**Computed volume per atom and density for a set of crystals of two elements**

Calculated values of volume per atom and density are reported here for 10 crystals of two elements. They were obtained with the unnamed plane-wave code at the r2SCAN+rVV10 level. The mean atomic mass listed in the table is not a calculated quantity but follows directly from the chemical formula.

```json
[
  {"crystal": "PtRu3", "structure": "Cu3Au type", "volume per atom (Å³)": 13.79, "density (g/cm³)": 15.004, "mean atomic mass (u)": 124.6},
  {"crystal": "WO", "structure": "Pm-3m", "volume per atom (Å³)": 11.55, "density (g/cm³)": 14.367, "mean atomic mass (u)": 99.9},
  {"crystal": "HfPd3", "structure": "R-3m", "volume per atom (Å³)": 15.60, "density (g/cm³)": 13.246, "mean atomic mass (u)": 124.4},
  {"crystal": "CdBi2", "structure": "I4/mmm", "volume per atom (Å³)": 28.18, "density (g/cm³)": 10.417, "mean atomic mass (u)": 176.8},
  {"crystal": "GdAg", "structure": "CsCl type", "volume per atom (Å³)": 23.85, "density (g/cm³)": 9.229, "mean atomic mass (u)": 132.6},
  {"crystal": "CuSn2", "structure": "fluorite", "volume per atom (Å³)": 21.78, "density (g/cm³)": 7.650, "mean atomic mass (u)": 100.3},
  {"crystal": "LaI", "structure": "NiAs type", "volume per atom (Å³)": 32.79, "density (g/cm³)": 6.731, "mean atomic mass (u)": 132.9},
  {"crystal": "NiSi", "structure": "P2_13", "volume per atom (Å³)": 11.05, "density (g/cm³)": 6.518, "mean atomic mass (u)": 43.4},
  {"crystal": "Ti3Ga", "structure": "P6_3/mmc", "volume per atom (Å³)": 16.02, "density (g/cm³)": 5.529, "mean atomic mass (u)": 53.3},
  {"crystal": "VSi2", "structure": "Cmcm", "volume per atom (Å³)": 12.81, "density (g/cm³)": 4.628, "mean atomic mass (u)": 35.7}
]
```

As a rule, though not in every case, the mean atomic mass is higher for crystals whose volume per atom is larger. A comparison of CuSn2 and PtRu3 runs against this tendency. CuSn2 has the larger volume per atom of the two (21.78 Å³ against 13.79 Å³), while its mean atomic mass (100.3 u) is lower than that of PtRu3 (124.6 u). The volume per atom ranges from 11.05 Å³ for NiSi to 32.79 Å³ for LaI.